### Maximum zone-centre phonon frequency without LO shift and minimum optical phonon frequency in crystals that contain titanium

Calculated with MACE-MPA-0 in MACE 0.3.16: maximum zone-centre phonon frequency without LO shift and minimum optical phonon frequency of 12 crystals that contain titanium. Unlike the other columns, the mean atomic mass needs no calculation. The formula fixes it.

```
crystal             max. phonon at Γ, no LO shift (cm⁻¹)  min. optical phonon at Γ (cm⁻¹)  mean atomic mass (u)
TiGe2O6 (I4/mmm)                                     625                           -157.1                 32.12
Nd2TiZnO6 (P4/mmm)                                   682                           -152.7                 49.77
BaCaTi2O6 (R3m)                                      799                           -120.5                 36.91
Ti5TaO10 (Amm2)                                      581                            -90.2                 36.27
Zr2HfTiSe8 (C222)                                    204                            -90.1                 86.71
TiTaAl3Co3 (R-3m)                                    395                            -67.0                 60.82
Ti2Si3Sn2C3 (R3m)                                    769                            -65.3                 45.34
MgTiSe3 (Cm)                                         279                             28.5                 61.82
TiCo4W (F-43m)                                       356                             48.4                 77.91
TiNb2Ru3 (P4/mmm)                                    262                             58.1                 89.48
YTiTa2O8 (C2)                                        726                             94.8                 52.22
TiTaGe (I4/mmm)                                      247                            108.5                100.48
```

The table shows a tendency: a higher mean atomic mass goes mostly with a higher minimum optical phonon frequency. Zr2HfTiSe8 and YTiTa2O8 go against this. Zr2HfTiSe8 has the higher mean atomic mass (86.71 u against 52.22 u), yet its minimum optical phonon frequency is lower: -90.1 cm⁻¹ against 94.8 cm⁻¹.

Also against the tendency: Nd2TiZnO6 has a higher mean atomic mass than Ti5TaO10 (49.77 u and 36.27 u), while its minimum optical phonon frequency is lower (-152.7 cm⁻¹ and -90.2 cm⁻¹). 108.5 cm⁻¹ for TiTaGe is the highest minimum optical phonon frequency listed. The lowest is -157.1 cm⁻¹, for TiGe2O6. Of the crystals listed, 5 contain oxygen. For them the minimum optical phonon frequency averages -85.1 cm⁻¹. The remaining crystals average 3.0 cm⁻¹.

Imaginary frequencies appear in the table as negative values. Where one occurs, the structure is not stable as given. Such calculations leave open whether all of these crystals can be made. Some of them exist only on paper.